## Computed Debye temperature and elastic constant C44 of selected crystals that contain oxygen

10 crystals that contain oxygen are listed below with their Debye temperature and elastic constant C44. All values were calculated with PBE in the unnamed plane-wave code.

| crystal | structure | elastic Debye temperature (K) | C44 (GPa) |
|---|---|---|---|
| La2Al3BiO9 | P-3m1 | 608.6 | 106.24 |
| VBO3 | R-3c | 769.7 | 86.31 |
| BaZrO3 | cubic perovskite | 519.4 | 83.45 |
| ZrTiPb2O6 | P4/mmm | 450.3 | 76.98 |
| OsO3 | ReO3 type | 561.4 | 67.36 |
| MoO3 | P6/mmm | 678.2 | 54.07 |
| BaO | rock salt | 291.5 | 35.59 |
| BaNb2O6 | P-31m | 345.2 | 25.37 |
| KBa4Sb3O | I4/mcm | 182.8 | 17.82 |
| AgReO4 | I4_1/a | 115.4 | 4.13 |

In most cases, the elastic constant C44 is higher where the Debye temperature is higher. MoO3 has a higher Debye temperature than BaZrO3 (678.2 K against 519.4 K). Its elastic constant C44 is nevertheless lower: 54.07 GPa against 83.45 GPa. The mean Debye temperature is 334.7 K among the 4 crystals that contain barium and 530.6 K among the others. Range of the Debye temperature: from 115.4 K for AgReO4 to 769.7 K for VBO3.